Using MACE, I obtained the change in volume per atom, substitution energy and distance to the site's neighbours of 16 point defects in crystals that contain sulfur at the MACE-MPA-0+D3(BJ) level. These calculated values are listed in the table.

```
crystal   crystal structure                                                              defect  change in volume (%)  substitution energy (eV)  mean distance to neighbours (Å)
Sb2S3                  C2/m                                          Mg-doped, cell of 30 atoms                 -4.57                     -1.72                            2.510
ZrSnS4                P-3m1                                           V-doped, cell of 24 atoms                 -2.38                      2.81                            2.428
WMoTe2S2               P3m1                                           P-doped, cell of 24 atoms                 -2.16                     -0.42                            2.424
WSeS                   P3m1                                           P-doped, cell of 36 atoms                 -1.40                      0.97                            2.403
ZnS                wurtzite                                           C-doped, cell of 48 atoms                 -1.27                      5.53                            2.032
HfS2              CdI2 type  Lu-doped, +3% biaxial strain in the (0001) plane, cell of 27 atoms                 -0.99                     -0.36                            2.654
SbSI                   Pnma                                          Te-doped, cell of 24 atoms                 -0.95                      1.40                            2.950
Al8Se7S                P3m1                                          Cl-doped, cell of 64 atoms                 -0.40                     -0.14                            2.470
W4Se7S                 P3m1                                          Fe-doped, cell of 36 atoms                 -0.37                      1.31                            2.418
Ga4Te3S                P3m1                                           P-doped, cell of 32 atoms                  0.03                      1.08                            2.410
BiSI                   Pnma                                          Pb-doped, cell of 24 atoms                  0.21                      0.06                            2.873
CuInS2             P6_3/mmc                                          Zn-doped, cell of 32 atoms                  0.25                     -0.20                            2.123
WMoSe2S2              P-6m2                                          Nb-doped, cell of 24 atoms                  0.45                     -0.39                            2.457
Mo2SeS3               P-3m1                                          Sb-doped, cell of 36 atoms                  0.53                      1.47                            2.732
Sn2SeS3                P3m1                                          Te-doped, cell of 36 atoms                  1.93                      0.81                            2.861
WS2                P6_3/mmc                                          La-doped, cell of 24 atoms                  5.37                      1.76                            2.691
```

At 5.53 eV, the substitution energy of C-doped ZnS is the highest in the table. The lowest substitution energy, -1.72 eV, belongs to Mg-doped Sb2S3. I see no systematic connection between the change in volume per atom and the substitution energy in these data.

The reported defect energies apply to neutral defects and use the pure elements as the source and sink of atoms.